## A table of films that contain chlorine with band gap, ionisation energy and electron affinity

The band gap, ionisation energy and electron affinity below are computed values. We got them with PBE0@PBE in GPAW, for 9 films that contain chlorine. The geometries here were relaxed with PBE first. These calculations used them as they were.

| crystal | crystal structure | film | band gap (eV) | ionisation energy (eV) | electron affinity (eV) |
|---|---|---|---|---|---|
| CsKSnCl6(110) | F-43m | 3.7 Å | 5.1 | 8.514 | 3.391 |
| CsMgICl2(11-20) | – | 7 Å, I at the surface | 5.2 | 7.071 | 1.921 |
| TlCl(001) | rock salt | 9.8 Å | 4.5 | 6.664 | 2.154 |
| AgCl(001) | rock salt | 11.2 Å | 3.4 | 7.208 | 3.831 |
| Rb2BrCl(110) | P4/mmm | 14.5 Å | 5.8 | 6.709 | 0.922 |
| NaCl(110) | rock salt | 18.1 Å | 6.4 | 7.708 | 1.327 |
| BaCl2(111) | fluorite | 12.8 Å | 7.3 | 8.507 | 1.167 |
| K3BrCl2(001) | Immm | 20.7 Å | 6.2 | 7.063 | 0.860 |
| Sr2ClF3(11-20) | R3m | 6.3 Å | 6.9 | 7.731 | 0.831 |

Now compare the electron affinity with the band gap. A larger electron affinity mostly comes with a smaller band gap. Here's an exception. The electron affinity of NaCl(110), 1.327 eV, is larger than the 0.922 eV of Rb2BrCl(110). Even so, the band gap of NaCl(110) is larger: 6.4 eV, where Rb2BrCl(110) has 5.8 eV.

Here's another one. BaCl2(111) has the larger electron affinity, 1.167 eV against 0.860 eV for K3BrCl2(001). But its band gap is larger: 7.3 eV against 6.2 eV. For the band gap, the two ends are BaCl2(111) at 7.3 eV and AgCl(001) at 3.4 eV.